For 6 crystals that contain sulfur, the transverse speed of sound, Grüneisen parameter, maximum zone-centre phonon frequency without LO shift and minimum direct gap were calculated with r2SCAN using VASP and are given below.

| crystal | transverse speed of sound (km/s) | Grüneisen parameter at 300 K | max. phonon at Γ, no LO shift (cm⁻¹) | minimum direct gap (eV) |
|---|---|---|---|---|
| HgS (P3_221) | 1.22 | 0.78 | 344.5 | 1.90 |
| HfS2 (Fd-3m) | 2.39 | 0.81 | 338.1 | 0.95 |
| TlAgS (Pnma) | 1.17 | 1.08 | 265.9 | 0.63 |
| MgSO4 (Cmcm) | 4.36 | 1.11 | 1244.1 | 6.73 |
| Ca5Se4S (Immm) | 3.24 | 1.44 | 269.1 | 2.80 |
| Mg5Se4S (Immm) | 3.52 | 1.79 | 320.0 | 2.47 |

- In most cases, the transverse speed of sound is higher where the Grüneisen parameter is larger.
- Compared with HgS, TlAgS has a larger Grüneisen parameter, 1.08 against 0.78, and nevertheless a lower transverse speed of sound, 1.17 km/s against 1.22 km/s.
- With 1.79, Mg5Se4S shows the largest Grüneisen parameter. HgS shows the smallest, with 0.78.